The workflow computed transverse speed of sound, elastic constant C11, volume per atom and Grüneisen parameter for 8 crystals that contain yttrium. It used PET-OMAD-S as the method and UPET as the program. The results are collected in the following table.

```
crystal,structure,transverse speed of sound (km/s),C11 (GPa),volume per atom (Å³),Grüneisen parameter at 300 K
YPt3,Cu3Au type,2.16,256.9,16.7,2.4
YP,rock salt,3.56,220.3,22.0,1.7
YRu2Ge2,I4/mmm,2.59,212.0,17.3,1.6
Y3GaN4,P-4m2,2.43,183.2,16.0,0.4
YAl2,cubic Laves,3.74,156.0,19.8,1.4
YPtBi,half-Heusler,2.01,147.2,24.5,1.9
YTe,WC type,2.56,99.4,28.3,1.4
YIn,CsCl type,1.85,68.6,25.4,1.8
```

The volume per atom is largest for YTe (28.3 Å³) and smallest for Y3GaN4 (16.0 Å³). Crystals with a larger volume per atom mostly have a lower elastic constant C11. YP and Y3GaN4 are an example of an exception. Although the volume per atom of YP is larger, at 22.0 Å³ against 16.0 Å³, its elastic constant C11 is higher, at 220.3 GPa against 183.2 GPa.